## Table of density of states near the Fermi level and elastic constant C13 for crystals of three elements

This table contains calculated values of the density of states near the Fermi level and elastic constant C13 for 14 crystals of three elements. The calculations were made with PBE in SIESTA 5.4.2.

```
crystal            DOS within 0.2 eV of the Fermi level (states/eV per atom)  C13 (GPa)
Ti4TeSe3 (P-6m2)                                                        0.70       84.5
Ta3P2C (R32)                                                            0.68      158.5
GaInSb2 (R-3m)                                                          0.62       48.6
LiOsO3 (R-3c)                                                           0.54      127.1
ReMoP2 (P-3m1)                                                          0.48      185.2
SrLi2Ga2 (I4/mmm)                                                       0.32       18.3
ScTaS2 (P-3m1)                                                          0.31       98.9
CdCuO2 (P-4m2)                                                          0.26       73.4
GaAuSe2 (R3m)                                                           0.26       25.0
LiHgO (P4/mmm)                                                          0.22       25.4
Li2MgSb (P4/mmm)                                                        0.21       13.4
Zn2AsBr (R-3m)                                                          0.19       38.4
Li6CS (P-6m2)                                                           0.11        6.1
Mg2AsH (P4/mmm)                                                         0.09       15.1
```

ReMoP2 has the highest elastic constant C13 of the table, 185.2 GPa, and Li6CS the lowest, 6.1 GPa. The density of states near the Fermi level mostly increases along with the elastic constant C13. This does not hold for ReMoP2 and Ti4TeSe3. The elastic constant C13 of ReMoP2 is higher, 185.2 GPa against 84.5 GPa, while its density of states near the Fermi level is lower, 0.48 states/eV per atom against 0.70 states/eV per atom.